### Surface energy and mean nearest-neighbour distance of films that contain titanium

For 16 films that contain titanium, the surface energy and mean nearest-neighbour distance were calculated with MACE-MPA-0 using MACE 0.3.16. The results are collected in the following table.

```
crystal          crystal structure    film  surface energy (J/m²)  mean nearest-neighbour distance (Å)
Ti2O(10-10)              CdI2 type   5.2 Å                  2.043                               2.0484
TiSi(010)                     Pnma   3.6 Å                  1.807                               2.5205
Ti2AlN(11-20)             P6_3/mmc   7.4 Å                  2.178                               2.1953
TiWSi2(100)                   Imm2   6.2 Å                  2.080                               2.4984
TiAl2(010)                    Cmmm   6.0 Å                  1.674                               2.7473
Ti3Al2Mo(10-10)              P-3m1   3.9 Å                  1.992                               2.6416
HfTiSi2(010)                P2_1/m   5.6 Å                  1.830                               2.4824
Ti3Al(0001)               P6_3/mmc   9.2 Å                  1.736                               2.7600
ZrTiNbN3(010)                 Imm2   6.6 Å                  1.282                               2.1469
TiNbO4(100)                  I-4m2   3.9 Å                  0.645                               1.8847
Hf3TiO8(001)                  Immm  10.0 Å                  0.872                               1.9906
HfTiSiGe(010)                   Pm  16.5 Å                  1.659                               2.5558
TiFe2Sn(110)               Heusler   4.2 Å                  1.676                               2.5139
TiNb2CN2(10-10)              P-3m1   5.4 Å                  2.342                               2.0158
TiTaNbC3(110)                 I4mm   8.9 Å                  1.897                               2.1413
MgTiO3(11-20)                  R-3   5.1 Å                  1.107                               1.9041
```

Comparing the columns for mean nearest-neighbour distance and surface energy reveals no consistent trend. With a mean nearest-neighbour distance of 1.9906 Å, Hf3TiO8(001) is nearly matched by TiNb2CN2(10-10) (2.0158 Å) in this respect, yet the surface energy differs markedly, being 0.872 J/m² for Hf3TiO8(001) and 2.342 J/m² for TiNb2CN2(10-10).